# Table of volume per atom and minimum direct gap for crystals that contain indium

For 13 crystals that contain indium, revPBE+D3(BJ) calculations in CP2K yield the volume per atom and minimum direct gap shown in the table. Calculations like these leave open whether every listed crystal can be made, and some exist only on paper.

| crystal | structure | volume per atom (Å³) | minimum direct gap (eV) |
|---|---|---|---|
| AlGa2InO6 | R3 | 10.247 | 2.6 |
| In2Ge2O7 | Fd-3m | 10.833 | 1.3 |
| AlIn2N3 | P-3m1 | 11.163 | 1.1 |
| Ga4InN5 | I-4m2 | 12.320 | 1.0 |
| In2Ge2O7 | C2/m | 13.328 | 1.8 |
| GaInN2 | R3m | 13.680 | 0.2 |
| GaInP2 | P-4m2 | 22.517 | 1.1 |
| GaIn3P4 | P-43m | 23.950 | 0.9 |
| AlIn2As3 | P3m1 | 26.067 | 0.3 |
| K2InAgCl6 | Fm-3m | 27.923 | 0.9 |
| AlInSbAs | Pm | 28.078 | 0.3 |
| Rb2InAgCl6 | Fm-3m | 28.591 | 1.0 |
| AlIn2Sb3 | P3m1 | 32.451 | 0.3 |

AlGa2InO6 has the largest minimum direct gap in the table, at 2.6 eV, and GaInN2 the smallest, at 0.2 eV. A larger minimum direct gap usually goes with a smaller volume per atom in this set. Rb2InAgCl6 and GaInN2 go the other way. Rb2InAgCl6 has the larger minimum direct gap, 1.0 eV against 0.2 eV, and still its volume per atom is larger, 28.591 Å³ against 13.680 Å³. For the 3 crystals that contain oxygen, the minimum direct gap averages 1.9 eV. The rest average 0.7 eV.